We calculated the longitudinal speed of sound, transverse speed of sound, Poisson's ratio and formation energy of 15 crystals that contain lead. The method was PET-OMat-S+D3(BJ), and the program was UPET 0.3.1. The results fill the table below. Keep in mind that a calculated crystal is not always a real one. These results do not show whether each can be made, and some exist only on paper.

```
crystal       structure  longitudinal speed of sound (km/s)  transverse speed of sound (km/s)  Poisson's ratio  formation energy (eV/atom)
CsRbPb2Cl6       Pmn2_1                               2.547                               1.4            0.302                     -1.7891
CsNaPb2Cl6       P4/mmm                               3.098                               1.7            0.286                     -1.6112
Cs4SnPb3Br12      Im-3m                               2.673                               1.4            0.321                     -1.5282
Cs4Sn3PbBr12      Im-3m                               2.805                               1.5            0.316                     -1.5056
K8SnPbI12          P2/m                               2.336                               1.3            0.286                     -1.4992
CsRbPb2I6        Pmn2_1                               2.096                               1.1            0.295                     -1.3119
Mg3PbSe4          P-43m                               3.257                               0.8            0.470                     -0.9444
Cd3PbSe4             Cm                               2.679                               1.2            0.361                     -0.4801
Mg2SiPbP4           I-4                               5.289                               2.8            0.310                     -0.2429
Ga2CdPbAs4        I-42m                               3.814                               2.0            0.306                     -0.0651
MgPbP2            I-42d                               4.085                               2.0            0.334                     -0.0558
MgCdPb2P4           I-4                               3.894                               2.0            0.328                      0.0506
MgPbN2             R-3m                               5.490                               3.3            0.229                      0.0566
CdPbAs2           I-42d                               3.135                               1.4            0.371                      0.1212
Si3Ge4Pb           Amm2                               4.468                               2.6            0.256                      0.1664
```

The formation energy ranges from -1.7891 eV/atom for CsRbPb2Cl6 up to 0.1664 eV/atom for Si3Ge4Pb. Sort the crystals by longitudinal speed of sound, and the formation energy mostly climbs along with it. Not every crystal fits. Mg2SiPbP4 has a higher longitudinal speed of sound than CdPbAs2, 5.289 km/s against 3.135 km/s. Yet its formation energy is lower, -0.2429 eV/atom against 0.1212 eV/atom.